The following table holds the minimum direct gaps of 8 crystals that contain lanthanum. The values come from calculations in VASP with r2SCAN. All calculations start from structures relaxed earlier with PBEsol. Unlike the other columns, the mean atomic mass comes directly from the formula.

| crystal | mean atomic mass (u) | minimum direct gap (eV) |
|---|---|---|
| LaH3C3O6 (R3m) | 21.1 | 4.644 |
| LaAl2BO6 (R32) | 30.0 | 3.862 |
| LaScAl2O6 (Imm2) | 33.4 | 4.242 |
| KLaHf2O6 (Amm2) | 63.1 | 4.374 |
| LaTa3O9 (C2/m) | 63.5 | 2.970 |
| LaTaO4 (P-4m2) | 64.0 | 2.923 |
| LaBiO3 (R3c) | 79.2 | 3.688 |
| CsLaS2 (R-3m) | 84.0 | 2.949 |

In the table, the minimum direct gap of LaH3C3O6 (4.644 eV) is the largest, and that of LaTaO4 (2.923 eV) the smallest. In most cases, a higher mean atomic mass goes with a smaller minimum direct gap. KLaHf2O6 and LaAl2BO6 depart from this tendency. The mean atomic mass of KLaHf2O6 is higher (63.1 u against 30.0 u), but its minimum direct gap is larger (4.374 eV against 3.862 eV). The mean atomic mass of KLaHf2O6, 63.1 u, is close to that of LaTa3O9, 63.5 u. Their minimum direct gaps differ clearly: 4.374 eV against 2.970 eV.